### Volume per atom, shear modulus and maximum zone-centre phonon frequency without LO shift for a set of crystals of space group Imm2 that contain gallium

The table lists volume per atom, shear modulus and maximum zone-centre phonon frequency without LO shift for 13 crystals of space group Imm2 that contain gallium. All values were calculated with MACE-MPA-0 in MACE 0.3.16.

| crystal | volume per atom (Å³) | shear modulus (GPa) | max. phonon at Γ, no LO shift (cm⁻¹) |
|---|---|---|---|
| GaIn2Tl2Sb5 | 35.502 | 16 | 184.36 |
| CaAl2Ga2 | 20.334 | 20 | 324.45 |
| Ga3In2Sb5 | 32.196 | 22 | 195.87 |
| Al2Ga2InSb5 | 30.988 | 24 | 288.17 |
| Ga5Sb4P | 27.722 | 28 | 329.91 |
| BaAl2Ga2 | 23.390 | 28 | 276.03 |
| Al4GaAs5 | 23.446 | 35 | 337.97 |
| AlGa4As4P | 22.994 | 37 | 388.69 |
| Ga5SbP4 | 22.392 | 39 | 352.66 |
| Ga5AsP4 | 21.392 | 42 | 359.26 |
| Al3Ga2AsP4 | 21.266 | 42 | 434.19 |
| Ga2B3P5 | 14.610 | 54 | 488.15 |
| GaB2P3 | 13.976 | 55 | 481.84 |

Of all entries, GaB2P3 has the highest shear modulus (55 GPa). GaIn2Tl2Sb5 has the lowest (16 GPa). Crystals with a higher shear modulus mostly have a higher maximum zone-centre phonon frequency without LO shift as well. BaAl2Ga2 and CaAl2Ga2 go against the tendency. The shear modulus is higher for BaAl2Ga2, at 28 GPa against 20 GPa. Its maximum zone-centre phonon frequency without LO shift is still lower, at 276.03 cm⁻¹ against 324.45 cm⁻¹. The 7 crystals that contain phosphorus have a mean shear modulus of 42 GPa. The others average 24 GPa.